## Table of volume per atom and maximum atomic spin moment for crystals of space group Pm that contain fluorine

Here we collect 8 crystals of space group Pm that contain fluorine and list their volume per atom and maximum atomic spin moment. All values were calculated with PBE+U, using VASP.

```
crystal      volume per atom (Å³)  max. spin moment of an atom (μB)
KNa3Ni4F12                  12.27                               1.8
Li2V3O4F4                   11.49                               1.9
Al3Co5O9F                   11.90                               2.7
NaFe4Ag3F12                 13.44                               3.8
RbFe4Ag3F12                 14.09                               3.8
CsLi3Fe4F12                 12.76                               3.8
KLi3Fe4F12                  12.35                               3.8
Gd3SOF5                     15.00                               6.8
```

The maximum atomic spin moment runs from 1.8 μB for KNa3Ni4F12 up to 6.8 μB for Gd3SOF5. You will see that maximum atomic spin moment and volume per atom tend to rise together: where the maximum atomic spin moment is larger, the volume per atom is mostly larger as well. The tendency does not hold everywhere. Take Li2V3O4F4 and KNa3Ni4F12: Li2V3O4F4 has the larger maximum atomic spin moment, 1.9 μB against 1.8 μB, but its volume per atom of 11.49 Å³ is smaller than the 12.27 Å³ of KNa3Ni4F12.